The table gives degree of spin polarisation near the Fermi level, net spin moment per atom and density of states near the Fermi level for 14 crystals that contain copper, calculated with r2SCAN in VASP. Before these calculations, each structure was relaxed using PBE.

```
crystal	structure	degree of spin polarisation (%)	net moment per atom (μB)	DOS within 0.2 eV of the Fermi level (states/eV per atom)
NiCu5	P-6m2	16	0.04	0.44
CuSnF6	R-3	100	0.12	0.50
RbAlCuN2	P-4m2	20	0.20	0.13
CrCuWS4	P2/m	72	0.21	0.28
CoCu5Ag2	P3m1	27	0.24	0.39
AlCoCuPt	P4mm	39	0.35	0.62
CoCuRu2	P-6m2	14	0.38	0.82
Ni2CuO3	P-3m1	100	0.50	0.43
V6CoCu	P-6m2	21	0.56	1.24
MnCu3Sb2	P4mm	0	0.69	0.30
CoNiCu	Imm2	71	0.88	1.01
Co2NiCu	Pmm2	66	1.08	0.88
Co2CuRu	Cm	25	1.13	0.77
Co7Cu	P4/mmm	63	1.59	0.69
```

The density of states near the Fermi level and the degree of spin polarisation near the Fermi level show no obvious connection here.